# A table of minimum direct gaps for crystals of space group P-43m that contain sulfur

For 10 crystals of space group P-43m that contain sulfur, I ran PBE0@PBE calculations in GPAW and collected the minimum direct gaps in the table below. Before these calculations, each structure was relaxed with PBEsol. The mean atomic mass comes straight from the formula. It is not an output of the calculations.

```
crystal,minimum direct gap (eV),mean atomic mass (u)
Li4SO,4.699,12.64
Ag4SO,2.639,79.92
Cs4SnS4,4.230,86.51
Mg3CdS4,4.455,39.20
Rb4SnS4,3.916,65.42
Tl4SnS4,2.559,118.27
Zr3HfS8,2.788,59.05
ZnCd3S4,3.000,66.36
K4SnS4,3.761,44.82
Na3CaYS4,5.011,36.24
```

Now compare minimum direct gap and mean atomic mass. Crystals with a larger minimum direct gap mostly have a lower mean atomic mass. This is a tendency, not a strict rule. The trend does not hold for every pair. Compare Cs4SnS4 with Zr3HfS8. The minimum direct gap of Cs4SnS4 is 4.230 eV, that of Zr3HfS8 is 2.788 eV. But the mean atomic mass of Cs4SnS4 is higher, at 86.51 u against 59.05 u. In this set, Na3CaYS4 has the largest minimum direct gap: 5.011 eV. Tl4SnS4 lies at the other end, with 2.559 eV.